The table below lists the maximum atomic spin moment and lattice parameter a of 6 crystals of space group R3 that contain oxygen, all calculated with RPBE in VASP.

| crystal | max. spin moment of an atom (μB) | a (Å) |
|---|---|---|
| InFe2BiO6 | 3.79 | 5.5186 |
| ScFe2BiO6 | 3.78 | 5.4629 |
| AlFe2BiO6 | 3.77 | 5.2988 |
| LaFe2BiO6 | 3.76 | 5.6665 |
| FeRuBi2O6 | 3.73 | 5.6937 |
| Ti2FeRuO6 | 3.55 | 5.1086 |

The maximum atomic spin moment and the lattice parameter a show no obvious trend against each other in this set. The largest lattice parameter a in the table belongs to FeRuBi2O6 (5.6937 Å), the smallest lattice parameter a to Ti2FeRuO6 (5.1086 Å).